Calculations with SevenNet-0 in SevenNet provide the substitution energy and distance to the site's neighbours of the 9 gallium-doped crystals compiled below.

| crystal | crystal structure | defect | substitution energy (eV) | mean distance to neighbours (Å) |
|---|---|---|---|---|
| SiC | Pmm2 | Ga-doped, +2.4% biaxial strain in the (010) plane, cell of 32 atoms | -3.5 | 2.062 |
| Si2SnC3 | P3m1 | Ga-doped, cell of 24 atoms | -0.8 | 2.024 |
| TaSn2 | I4/mcm | Ga-doped, cell of 24 atoms | 0.0 | 3.320 |
| Sn3Se4S2 | – | Ga-doped, sheet, cell of 27 atoms | 0.0 | 2.583 |
| Si7Ge | Cm | Ga-doped, cell of 32 atoms | 0.2 | 2.429 |
| V6FeNi | Pm-3 | Ga-doped, cell of 32 atoms | 0.2 | 2.669 |
| Ge3N4 | I-43d | Ga-doped, cell of 28 atoms | 0.4 | 1.933 |
| AlPd | P2_13 | Ga-doped, cell of 32 atoms | 0.5 | 2.649 |
| Ge2SiN4 | R3m | Ga-doped, cell of 28 atoms | 1.8 | 1.957 |

The distance to the site's neighbours shows no systematic dependence on the substitution energy among these crystals. A mean distance to the site's neighbours of 2.118 Å is found for the 4 crystals that contain silicon, against 2.631 Å for the rest. The energies given are for neutral defects, where atoms are exchanged with the pure elements.